## Table of band gap and volume per atom: crystals that contain selenium

The table lists the band gap and volume per atom of 17 crystals that contain selenium, calculated with r2SCAN in the unnamed plane-wave code.

| crystal | structure | band gap (eV) | volume per atom (Å³) |
|---|---|---|---|
| BeSe | zinc blende | 3.1 | 17.19 |
| TiSe | NiAs type | 0.0 | 17.19 |
| BeSe | Cm | 3.0 | 17.20 |
| WSe | CsCl type | 0.0 | 17.66 |
| OsSe | zinc blende | 0.0 | 20.45 |
| Ca2SeO | P4/mmm | 2.5 | 20.71 |
| As2Se | I4_1/amd | 0.0 | 21.59 |
| WSe | rock salt | 0.0 | 23.22 |
| BiSe3 | Cu3Au type | 0.0 | 23.28 |
| InSe | rock salt | 0.0 | 25.14 |
| InSe2 | cubic Laves | 0.0 | 25.21 |
| CaSe | NiAs type | 2.7 | 26.47 |
| KScSe2 | P4/nmm | 0.7 | 26.59 |
| SnSe2 | I4_1/amd | 0.5 | 29.10 |
| Bi2Se3 | R-3m | 0.8 | 30.19 |
| BiSe2 | rutile | 0.0 | 31.83 |
| Ba2SeS | R-3m | 2.4 | 34.88 |

CaSe and KScSe2 have nearly the same volume per atom, 26.47 Å³ and 26.59 Å³, but clearly different band gaps: 2.7 eV and 0.7 eV. Sorting by the volume per atom leaves the band gap without a clear pattern. The 3 crystals that contain bismuth have a mean volume per atom of 28.43 Å³, the others one of 23.04 Å³.